For 20 crystals that contain lithium we calculated the mean nearest-neighbour distance and density with PBEsol, using ABINIT 10.8.3. The results are collected in the table below. Do not count the mean atomic mass among the computed results. It is fixed by the formula.

```
crystal	mean nearest-neighbour distance (Å)	mean atomic mass (u)	density (g/cm³)
NaLiTa2O6 (R3)	1.98	48.8	7.20
LiTaO3 (cubic perovskite)	2.13	47.2	6.45
LiTi2BiO6 (R3)	1.94	40.8	6.00
LiInO2 (I4_1/amd)	2.17	38.4	5.85
LiCd (Fd-3m)	2.86	59.7	5.49
Li2LuYF8 (I-4)	1.94	35.8	5.12
Li2MoSnO6 (R3)	1.94	32.5	4.81
NaLiCdSiO4 (Pmm2)	1.93	29.3	4.48
LiGa (Fd-3m)	2.67	38.3	4.36
LiCuS (P4_2/mmc)	2.39	34.2	4.07
LiCuS (P4/nmm)	2.39	34.2	4.04
LiAlGe (half-Heusler)	2.58	35.5	3.34
LiSrH3 (cubic perovskite)	2.03	19.5	3.07
Li2ZnAl (F-43m)	2.66	26.6	3.05
Li4ICl3 (Pm-3m)	2.67	32.6	2.84
LiSiBO4 (I-4)	1.57	15.7	2.76
Na3LiAl4O8 (C2)	1.87	19.5	2.67
Li4SO (P4/mmm)	2.17	12.6	1.84
Li8S3O (Pm-3m)	2.24	14.0	1.76
Li8PH2N (I-4)	1.97	8.5	1.20
```

The table shows a positive tendency between mean atomic mass and density. A higher mean atomic mass mostly comes with a higher density. When LiAlGe and Li2MoSnO6 are compared, the tendency is reversed: LiAlGe has the higher mean atomic mass, 35.5 u against 32.5 u, yet its density is lower, 3.34 g/cm³ against 4.81 g/cm³. The heavier atoms of LiAlGe would by themselves raise its density relative to Li2MoSnO6. This is outweighed by the room they take up: 17.645 Å³ per atom for LiAlGe, 11.208 Å³ for Li2MoSnO6. That is why LiAlGe ends up less dense. The highest density in the table belongs to NaLiTa2O6, and the lowest density belongs to Li8PH2N.